### Computed formation energy and lattice parameter a for crystals of space group I4/mmm that contain germanium

This report covers 9 crystals of space group I4/mmm that contain germanium. Their formation energy and lattice parameter a were obtained from PBEsol calculations carried out in Quantum ESPRESSO 7.5 and are given in the following table.

```
crystal	formation energy (eV/atom)	a (Å)
CoGe2	0.124	3.262
RuGe2	-0.022	3.286
MoGe2	-0.240	3.298
Li2GeN2	-0.165	3.723
ZnGe4S5	-0.330	3.752
YCo2Ge2	-0.663	3.897
YNi2GeB2	-0.187	3.933
CaPd2Ge2	-0.745	4.278
SrPd2Ge2	-0.738	4.368
```

In general, the larger the lattice parameter a, the lower the formation energy, with some exceptions. The comparison of YNi2GeB2 with ZnGe4S5 runs against this tendency. Although the lattice parameter a of YNi2GeB2 is larger, at 3.933 Å compared with 3.752 Å, its formation energy of -0.187 eV/atom is higher than the -0.330 eV/atom of ZnGe4S5. An almost identical lattice parameter a, 3.897 Å for YCo2Ge2 and 3.933 Å for YNi2GeB2, does not lead to a similar formation energy. The values are -0.663 eV/atom and -0.187 eV/atom.